Calculated values of maximum atomic spin moment and gap between filled and empty levels for point defects in crystals that contain titanium

We calculated the maximum atomic spin moment and gap between filled and empty levels of 15 point defects in crystals that contain titanium with r2SCAN, using the unnamed plane-wave code, and collect the results in the table below. The structures entering the calculations were taken from an earlier relaxation with PBEsol.

| crystal | crystal structure | defect | max. spin moment of an atom (μB) | gap between filled and empty levels (eV) |
|---|---|---|---|---|
| TiSiO4 | C2 | 4.17% N | 0.542 | 1.272 |
| SrTiGeO5 | P2_1/c | V-doped, cell of 32 atoms | 0.557 | 0.237 |
| ZrTiPb2O6 | Pmm2 | Sb-doped, cell of 40 atoms | 0.162 | 0.000 |
| Ti2FeCuO6 | R3 | Cu vacancy, cell of 39 atoms | 3.847 | 0.000 |
| ZrTiO4 | Pmc2_1 | Ti interstitial, cell of 25 atoms | 0.688 | 0.283 |
| Ba4Ti2PtO10 | Cmce | K-doped, cell of 34 atoms | 0.196 | 0.000 |
| ZrHfTi2O8 | C222 | Ti vacancy, cell of 35 atoms | 0.561 | 1.333 |
| MgTiTa2O8 | P2 | Ru-doped, cell of 24 atoms | 1.497 | 1.153 |
| TiO2 | Pbcn | N-doped, cell of 24 atoms | 0.612 | 1.437 |
| SrTiO3 | P4/mmm | 16.7% V, +1.5% biaxial strain in the (001) plane | 0.707 | 0.315 |
| TiSiGeSnO8 | Imm2 | P-doped, cell of 36 atoms | 0.388 | 1.160 |
| BaTi2PbO6 | I4mm | N-doped, cell of 40 atoms | 0.589 | 0.946 |
| MgTiGeO5 | Amm2 | Au-doped, cell of 48 atoms | 0.433 | 0.746 |
| HfTi3O8 | Cm | 4.17% N | 0.556 | 1.137 |
| TiNiO3 | R-3 | Ni vacancy, cell of 39 atoms | 1.522 | 0.000 |

Among the crystals considered, the Cu vacancy in Ti2FeCuO6 has the largest maximum atomic spin moment (3.847 μB), whereas Sb-doped ZrTiPb2O6 has the smallest maximum atomic spin moment (0.162 μB). Within this set, the gap between filled and empty levels and the maximum atomic spin moment show no clear relation to each other.